# Computed density of states near the Fermi level, volume per atom and formation energy of crystals that contain platinum

This entry collects density of states near the Fermi level, volume per atom and formation energy of 15 crystals that contain platinum, each obtained with PBE in VASP 6.6.1.

```
crystal        structure  DOS within 0.2 eV of the Fermi level (states/eV per atom)  volume per atom (Å³)  formation energy (eV/atom)
ZrPtSi2             Pmma                                                       0.57                16.663                       -0.68
Fe2PdPt           I4/mmm                                                       0.67                13.915                       -0.15
Au5Pt3              P4mm                                                       0.66                17.003                        0.03
CoPt           CsCl type                                                       1.66                13.667                        0.09
Mn2Co3Pt3          P-4m2                                                       1.36                13.283                       -0.15
HfPtP2Cl2           P2/m                                                       0.30                21.087                       -0.45
Al4Ni3Pt              Pm                                                       0.36                13.048                       -0.68
ZrTiPt2Si4            Pm                                                       0.36                15.331                       -0.63
Cs2AuPtO6          Fm-3m                                                       1.24                15.442                       -0.30
GaIn3Pt2           P-4m2                                                       0.41                21.608                       -0.47
AlPtIrAs          Pmn2_1                                                       0.25                16.152                       -0.53
Pt2Ge           P6_3/mmc                                                       0.54                15.986                       -0.22
Pt3IrSi3Ge            Pm                                                       0.26                15.455                       -0.64
GaPt6Sb           P4/mmm                                                       0.42                16.163                       -0.31
GaCuPt      half-Heusler                                                       0.44                16.235                       -0.12
```

Among these crystals, the highest density of states near the Fermi level belongs to CoPt and the lowest density of states near the Fermi level to AlPtIrAs. Where the density of states near the Fermi level is higher, the formation energy is mostly higher too. ZrPtSi2 and HfPtP2Cl2 go against this tendency: ZrPtSi2 has the higher density of states near the Fermi level (0.57 states/eV per atom against 0.30 states/eV per atom), yet its formation energy is lower (-0.68 eV/atom against -0.45 eV/atom). Cs2AuPtO6 is also an exception: its density of states near the Fermi level of 1.24 states/eV per atom is higher than the 0.44 states/eV per atom of GaCuPt, yet its formation energy of -0.30 eV/atom is lower than that of GaCuPt (-0.12 eV/atom).

With PBE, calculated volumes tend to be slightly too large. The densities are correspondingly slightly too low.